Data set on phosphorus-doped crystals, with change in volume per atom, distance to the site's neighbours and substitution energy

Listed are 11 phosphorus-doped crystals with their change in volume per atom, distance to the site's neighbours and substitution energy, as calculated in VASP with PBE+D3(BJ).

```
crystal      crystal structure                                                             defect  change in volume (%)  mean distance to neighbours (Å)  substitution energy (eV)
GaInTe2                  P-6m2                                          P-doped, cell of 32 atoms                  −2.9                            2.398                     0.737
Se                      P3_121                                          P-doped, cell of 27 atoms                  −2.7                            2.322                     0.500
Ga4Te3S                   P3m1                                          P-doped, cell of 32 atoms                  −1.4                            2.415                     1.237
WSe2                  P6_3/mmc                                          P-doped, cell of 24 atoms                  −1.3                            2.411                     1.139
InSe                     P-6m2                                          P-doped, cell of 32 atoms                  −1.2                            2.521                     1.552
TaMoSe2S2                P-6m2  P-doped, −3% biaxial strain in the (0001) plane, cell of 24 atoms                  −1.1                            2.428                     1.576
MoTeS                     P3m1                                          P-doped, cell of 36 atoms                  −1.1                            2.435                     0.359
TiPd2Te4Se2               P3m1                                          P-doped, cell of 36 atoms                  −1.1                            2.407                     0.585
ReMo3Se3S5                  Pm                                          P-doped, cell of 24 atoms                  −1.0                            2.427                    −0.002
NbSn2S6                  P-3m1                                          P-doped, cell of 36 atoms                  −0.2                            2.484                     1.471
TiSnTe2S2                 P3m1                                          P-doped, cell of 24 atoms                   0.6                            2.540                     1.026
```

On the whole, a larger change in volume per atom went with a larger distance to the site's neighbours in this table. Against this tendency, P-doped ReMo3Se3S5 had a larger change in volume per atom than P-doped InSe (−1.0 % and −1.2 %) but a smaller distance to the site's neighbours (2.427 Å and 2.521 Å). In distance to the site's neighbours, the table spanned 2.322 Å (P-doped Se) to 2.540 Å (P-doped TiSnTe2S2).

Only neutral defects were considered. Their energies assume exchange of atoms with the pure elements.